# Crystals of three elements: minimum direct gap, density and mean nearest-neighbour distance

Using CP2K at the rev-vdW-DF2 level, we calculated the minimum direct gap, density and mean nearest-neighbour distance of 14 crystals of three elements. The values are listed below. No calculation was needed for the mean atomic mass, which is obtained from the formula.

<table>
<tr><th>crystal</th><th>structure</th><th>minimum direct gap (eV)</th><th>density (g/cm³)</th><th>mean atomic mass (u)</th><th>mean nearest-neighbour distance (Å)</th></tr>
<tr><td>Pb2TeSe</td><td>P-4m2</td><td>0.73</td><td>5.67</td><td>155.24</td><td>3.048</td></tr>
<tr><td>Pb5Te2Se3</td><td>R-3m</td><td>0.53</td><td>7.76</td><td>152.81</td><td>3.182</td></tr>
<tr><td>Bi2TeSe2</td><td>R-3m</td><td>0.40</td><td>7.40</td><td>140.70</td><td>3.000</td></tr>
<tr><td>Zn3CdTe4</td><td>P-43m</td><td>0.83</td><td>5.45</td><td>102.37</td><td>2.710</td></tr>
<tr><td>SnSeS</td><td>R3m</td><td>0.49</td><td>4.87</td><td>76.58</td><td>2.672</td></tr>
<tr><td>SrHfN2</td><td>R-3m</td><td>0.81</td><td>8.55</td><td>73.53</td><td>2.348</td></tr>
<tr><td>Sc2Ge2Se5</td><td>P-3m1</td><td>0.83</td><td>4.89</td><td>70.00</td><td>2.733</td></tr>
<tr><td>PbTiO3</td><td>P4mm</td><td>2.38</td><td>7.62</td><td>60.61</td><td>2.018</td></tr>
<tr><td>ZrHfO4</td><td>P-4m2</td><td>4.34</td><td>8.32</td><td>55.62</td><td>2.068</td></tr>
<tr><td>Na2PtO2</td><td>Immm</td><td>1.95</td><td>6.56</td><td>54.61</td><td>2.170</td></tr>
<tr><td>Li2PtO2</td><td>Immm</td><td>1.89</td><td>7.44</td><td>48.19</td><td>1.973</td></tr>
<tr><td>Si2GeO6</td><td>C2</td><td>4.63</td><td>3.26</td><td>24.98</td><td>1.647</td></tr>
<tr><td>KClO4</td><td>F-43m</td><td>4.61</td><td>2.19</td><td>23.09</td><td>1.771</td></tr>
<tr><td>TiSi2O6</td><td>C222</td><td>4.17</td><td>2.34</td><td>22.23</td><td>1.648</td></tr>
</table>

Si2GeO6 has the largest minimum direct gap in the table, at 4.63 eV, whereas the smallest minimum direct gap belongs to Bi2TeSe2, at 0.40 eV. If the crystals are compared in pairs, the one with the larger minimum direct gap usually has the smaller mean nearest-neighbour distance.

The trend does not hold everywhere. Compare Pb2TeSe and SnSeS, with a minimum direct gap of 0.73 eV and 0.49 eV respectively. Although Pb2TeSe has the larger minimum direct gap, its mean nearest-neighbour distance of 3.048 Å is larger than the 2.672 Å found for SnSeS. Comparing Pb5Te2Se3 with Bi2TeSe2 gives another counter-example: the minimum direct gap of Pb5Te2Se3 is 0.53 eV and that of Bi2TeSe2 is 0.40 eV, so Pb5Te2Se3 has the larger minimum direct gap, but its mean nearest-neighbour distance is larger, at 3.182 Å against 3.000 Å. The 7 crystals that contain oxygen have a mean minimum direct gap of 3.42 eV, compared with 0.66 eV for the others.